Table of distance to the site's neighbours, change in volume per atom and substitution energy for point defects in crystals that contain zinc

The table below lists the distance to the site's neighbours, change in volume per atom and substitution energy of 14 point defects in crystals that contain zinc, calculated with PBE in VASP.

| crystal | crystal structure | defect | mean distance to neighbours (Å) | change in volume (%) | substitution energy (eV) |
|---|---|---|---|---|---|
| MgZn3Cd2O6 | P3m1 | B-doped, cell of 36 atoms | 1.548 | −3.5 | −0.83 |
| RbZn4As3 | P4/mmm | Sr-doped, cell of 32 atoms | 3.909 | −2.9 | −0.28 |
| ZnS | zinc blende | O-doped, cell of 32 atoms | 2.076 | −2.9 | −0.72 |
| Cs2ZnBr4 | Pnma | Cl-doped, cell of 28 atoms | 2.294 | −0.7 | −0.29 |
| ZnSiN2 | R3m | Cu-doped, cell of 28 atoms | 1.998 | −0.6 | 1.50 |
| MgZn3O4 | P3m1 | N-doped, cell of 32 atoms | 1.987 | 0.1 | 4.83 |
| ZnAl6 | R-3m | Ga-doped, cell of 28 atoms | 2.852 | 0.3 | 0.12 |
| LaZn | CsCl type | Li-doped, cell of 32 atoms | 3.334 | 0.5 | 0.68 |
| Zn6SeS5 | P3m1 | As-doped, cell of 48 atoms | 2.427 | 0.7 | 2.37 |
| ZnSnO3 | R3c | Ga-doped, cell of 40 atoms | 1.966 | 1.0 | −0.35 |
| ZnCdSeS | P3m1 | I-doped, −1% biaxial strain in the (0001) plane, cell of 36 atoms | 2.929 | 2.4 | 1.64 |
| ZnSe | I-4m2 | I-doped, −1% biaxial strain in the (001) plane, cell of 32 atoms | 2.831 | 2.6 | 1.84 |
| Mg3ZnO4 | Pm-3m | In-doped, cell of 32 atoms | 2.226 | 4.3 | 2.25 |
| Mg3Zn2CdO6 | P3m1 | Bi-doped, cell of 36 atoms | 2.301 | 4.5 | 4.84 |

Of all crystals in the table, Bi-doped Mg3Zn2CdO6 has the largest change in volume per atom (4.5 %), and B-doped MgZn3Cd2O6 has the smallest change in volume per atom (−3.5 %). The change in volume per atom and the substitution energy tend to move together in this table, although not every pair of crystals follows the pattern. Not every pair fits. Take Ga-doped ZnSnO3 (change in volume per atom 1.0 %, substitution energy −0.35 eV) and Cu-doped ZnSiN2 (change in volume per atom −0.6 %, substitution energy 1.50 eV): Ga-doped ZnSnO3 has the larger change in volume per atom, yet its substitution energy is lower. We treat the defects as neutral and take the pure elements as the source and sink for the exchanged atoms.